Calculated values of mean nearest-neighbour distance and surface energy for films with (110) faces that contain gold

For 13 films with (110) faces that contain gold, the mean nearest-neighbour distance and surface energy were calculated with PET-OMat-S using UPET, and the results are given in the table.

```
crystal       crystal structure    film  mean nearest-neighbour distance (Å)  surface energy (J/m²)
AuSn(110)                P4/mmm  14.6 Å                               3.0274                  0.389
LuAu(110)             CsCl type  12.3 Å                               2.9556                  0.957
AgAu(110)                P4/mmm  10.3 Å                               2.8992                  0.843
Ag5Au4(110)              I4/mmm   6.1 Å                               2.8944                  0.797
Au(110)                     fcc  13.0 Å                               2.8673                  0.839
VAu4(110)                  I4/m  13.6 Å                               2.8022                  1.069
CrAu4(110)                 I4/m   9.3 Å                               2.8012                  1.042
CdAuSb(110)        half-Heusler   4.7 Å                               2.7736                  0.325
Ni2AuSn(110)            Heusler   6.5 Å                               2.6337                  1.044
TiCu2Au(110)             P4/mmm   4.5 Å                               2.5578                  1.264
Al4CuAu(110)               Cmme   6.6 Å                               2.5419                  0.838
Mn2NiAu(110)             P4/mmm   4.2 Å                               2.5228                  1.352
Au2PbP2(110)               Cmcm   6.4 Å                               2.4179                  0.285
```

The surface energy is highest for Mn2NiAu(110) (1.352 J/m²) and lowest for Au2PbP2(110) (0.285 J/m²). No clear relation between surface energy and mean nearest-neighbour distance is apparent in this table.